Outward shift of the neighbours, maximum atomic spin moment, maximum shift of a host atom and maximum gap near the Fermi level of point defects in crystals that contain iodine

We ran PBEsol in VASP 6.6.1 on 10 point defects in crystals that contain iodine. What came out is the outward shift of the neighbours, maximum atomic spin moment, maximum shift of a host atom and maximum gap near the Fermi level you see in the table.

\begin{tabular}{lrrrrrr}
\hline
crystal & crystal structure & defect & mean outward shift of neighbours (Å) & max. spin moment of an atom (μB) & max. shift of a host atom (Å) & max. gap near the Fermi level (eV) \\
\hline
GaCuI4 & I-4 & Ga vacancy, cell of 29 atoms & -0.37 & 0.14 & 0.60 & 1.28 \\
RbKIBr & P4/mmm & I vacancy, cell of 31 atoms & -0.06 & 0.01 & 0.11 & 3.26 \\
SrLi4Se2I2 & P4/mmm & I vacancy (4-fold site), cell of 35 atoms & -0.05 & 0.03 & 0.11 & 1.46 \\
CaMg2I6 & – & I vacancy (next to 3 Mg), sheet, cell of 26 atoms & -0.03 & 0.05 & 0.20 & 2.36 \\
CsI & rock salt & I vacancy, cell of 31 atoms & 0.00 & 0.01 & 0.00 & 3.32 \\
K5ICl4 & R-3m & Cl vacancy (site 2 of 2), cell of 29 atoms & 0.05 & 0.01 & 0.05 & 2.47 \\
Cs2Mg2I3Br3 & P-6m2 & Mg vacancy, cell of 29 atoms & 0.09 & 0.26 & 0.47 & 3.45 \\
Cs2RbI3 & I4/mmm & Cs vacancy, cell of 29 atoms & 0.18 & 0.07 & 0.24 & 3.89 \\
CrH12IN4Cl2 & C2/m & I-on-Cl antisite, cell of 40 atoms & 0.22 & 2.86 & 0.49 & 2.03 \\
CsKIBr & Pmm2 & K vacancy, +1\% biaxial strain in the (100) plane, cell of 31 atoms & 0.26 & 0.07 & 0.85 & 4.03 \\
\hline
\end{tabular}

Which crystal has the largest maximum shift of a host atom? That's the K vacancy in CsKIBr, at 0.85 Å. The smallest belongs to the I vacancy in CsI, at 0.00 Å. Put the maximum atomic spin moment next to the maximum shift of a host atom. Mostly, when one goes up, so does the other. But look at the Mg vacancy in Cs2Mg2I3Br3 and the K vacancy in CsKIBr. The Mg vacancy in Cs2Mg2I3Br3 has the larger maximum atomic spin moment, 0.26 μB against 0.07 μB. Yet its maximum shift of a host atom is smaller: 0.47 Å against 0.85 Å.